Table of formation energy, volume per atom and net spin moment per atom for crystals of space group P4_332

Formation energy, volume per atom and net spin moment per atom, calculated with PBE in VASP, for 13 crystals of space group P4_332. Values are below. The mean atomic mass column comes from the formula, not from the calculations.

| crystal | formation energy (eV/atom) | volume per atom (Å³) | net moment per atom (μB) | mean atomic mass (u) |
|---|---|---|---|---|
| Li2Fe3B | 0.069 | 11.0 | 0.95 | 32 |
| Li2Co3B | 0.002 | 10.4 | 0.48 | 34 |
| Li2Ni3C | -0.121 | 9.8 | 0.00 | 34 |
| Al2Fe3B | -0.243 | 11.1 | 0.81 | 39 |
| Mg2Ni3B | -0.240 | 11.7 | 0.00 | 39 |
| Al2Co3C | -0.167 | 10.4 | 0.00 | 40 |
| Zn2Co3C | 0.023 | 10.4 | 0.25 | 53 |
| Co3Cu2Si | 0.013 | 11.9 | 0.60 | 55 |
| SrV2 | 1.081 | 23.8 | 0.39 | 63 |
| Cd2Co3C | 0.457 | 12.5 | 0.35 | 69 |
| Cr2Pd3C | 0.269 | 13.2 | 0.00 | 73 |
| Fe2Ir3B | -0.004 | 12.7 | 1.15 | 117 |
| Fe2Au3C | 0.819 | 14.4 | 0.94 | 119 |

For volume per atom, SrV2 is at the top with 23.8 Å³ and Li2Ni3C at the bottom with 9.8 Å³. Most crystals here follow one pattern. The higher the mean atomic mass, the larger the volume per atom. A few break it. One case that does not fit: Fe2Ir3B against SrV2. The mean atomic mass of Fe2Ir3B is higher (117 u against 63 u). Its volume per atom is smaller (12.7 Å³ against 23.8 Å³).